### Computed mean nearest-neighbour distance, electron affinity and band gap for a set of films that contain lutetium

The table below summarises the mean nearest-neighbour distance, electron affinity and band gap of 6 films that contain lutetium. All values were obtained from PBE calculations performed in CP2K.

| crystal | crystal structure | film | mean nearest-neighbour distance (Å) | electron affinity (eV) | band gap (eV) |
|---|---|---|---|---|---|
| LaLuO3(11-20) | – | 8 Å, La at the surface | 2.19 | 1.3 | 2.8 |
| LaLu2ScO6(11-20) | – | 8 Å, Sc at the surface | 2.10 | 2.2 | 2.7 |
| LaLu2AlO6(11-20) | – | 8 Å, Al at the surface | 1.96 | 3.0 | 3.6 |
| KLuF4(11-20) | R-3m | 3.9 Å | 2.21 | 1.3 | 6.0 |
| LuYO3(11-20) | P3m1 | 5.4 Å | 2.13 | 1.6 | 2.3 |
| LaLu2YO6(11-20) | – | 8 Å, Y at the surface | 2.17 | 1.8 | 2.6 |

A larger mean nearest-neighbour distance is, for the most part, accompanied by a smaller electron affinity. LaLu2YO6(11-20) and LuYO3(11-20) run counter to this tendency. The mean nearest-neighbour distance of LaLu2YO6(11-20) (2.17 Å) exceeds that of LuYO3(11-20) (2.13 Å), whereas the electron affinity of LaLu2YO6(11-20) (1.8 eV) is larger than that of LuYO3(11-20) (1.6 eV).